### Net spin moment per atom and volume per atom of crystals of three elements

Below are the net spin moment per atom and volume per atom for 6 crystals of three elements. All values come from LDA calculations that I ran in VASP.

| crystal | structure | net moment per atom (μB) | volume per atom (Å³) |
|---|---|---|---|
| VFeO4 | Cmmm | 0.24 | 8.885 |
| CoNiCu2 | P4mm | 0.46 | 10.470 |
| FeHS2 | Pnnm | 0.14 | 11.141 |
| Co2Cu11Ag3 | P3m1 | 0.18 | 11.952 |
| VMnS4 | Cmmm | 0.22 | 15.576 |
| MnZnTe2 | P-4m2 | 1.21 | 27.885 |

MnZnTe2 has the largest volume per atom in the table, at 27.885 Å³, and VFeO4 the smallest volume per atom, at 8.885 Å³. I see no clear relation between net spin moment per atom and volume per atom in this table.